Crystals that contain gallium: Drude plasma energy, density, mean nearest-neighbour distance and product of resistivity and mean free path

The table lists Drude plasma energy, density, mean nearest-neighbour distance and product of resistivity and mean free path for 6 crystals that contain gallium. All values were calculated at the r2SCAN level with the unnamed code.

| crystal | structure | Drude plasma energy (eV) | density (g/cm³) | mean nearest-neighbour distance (Å) | resistivity × mean free path (×10⁻¹⁶ Ω m²) |
|---|---|---|---|---|---|
| Sr3GaO | Pm-3m | 3.0 | 4.3 | 2.7728 | 21.753 |
| ZrGa3 | I4/mmm | 5.3 | 7.3 | 2.7450 | 15.449 |
| AlGaRu2 | P4/mmm | 7.4 | 9.3 | 2.5887 | 6.039 |
| Ga2CuIr | P4/mmm | 4.8 | 12.1 | 2.5883 | 14.531 |
| Ca3GaO | Pm-3m | 3.8 | 3.1 | 2.5846 | 15.298 |
| Ga3Ni2 | P-3m1 | 5.6 | 8.0 | 2.4206 | 13.212 |

Among the crystals listed, density is highest for Ga2CuIr and lowest for Ca3GaO, with 12.1 g/cm³ and 3.1 g/cm³ respectively. In most cases, the larger the product of resistivity and mean free path, the lower the density. Sr3GaO departs from the tendency relative to Ca3GaO: product of resistivity and mean free path 21.753 ×10⁻¹⁶ Ω m² against 15.298 ×10⁻¹⁶ Ω m², density 4.3 g/cm³ against 3.1 g/cm³. Its density is thus higher although its product of resistivity and mean free path is larger. ZrGa3 and Ca3GaO have nearly the same product of resistivity and mean free path (15.449 ×10⁻¹⁶ Ω m² and 15.298 ×10⁻¹⁶ Ω m²) but clearly different density (7.3 g/cm³ and 3.1 g/cm³).